Table of maximum atomic spin moment and volume per atom for crystals of three elements

Calculations with PBEsol in VASP 6.6.1 were carried out for 13 crystals of three elements, and the resulting maximum atomic spin moment and volume per atom are tabulated below.

```
crystal    structure  max. spin moment of an atom (μB)  volume per atom (Å³)
Fe2S3O12         R-3                             4.048                 13.03
Co2NiCu2        P3m1                             1.616                 10.75
FeNi2Pt3        P2/m                             2.911                 13.03
MgMnSb2       P4/nmm                             3.136                 21.59
AlCo3Pb2      I4/mmm                             0.746                 15.04
NiPdPt          P3m1                             0.853                 13.54
FeBO3           R-3c                             3.855                  8.91
Ni2Pt12Ru       I4/m                             0.559                 14.36
InFePb          Ima2                             2.189                 19.68
ErPt4Re        F-43m                             2.687                 16.77
FeAgO2          C2/m                             1.438                 11.08
Fe2CoCu       I4/mmm                             2.582                 11.04
Co2CuW          P3m1                             1.585                 12.26
```

No clear relation between the volume per atom and the maximum atomic spin moment is seen in this table. MgMnSb2 has the largest volume per atom of the table, 21.59 Å³, and FeBO3 the smallest, 8.91 Å³.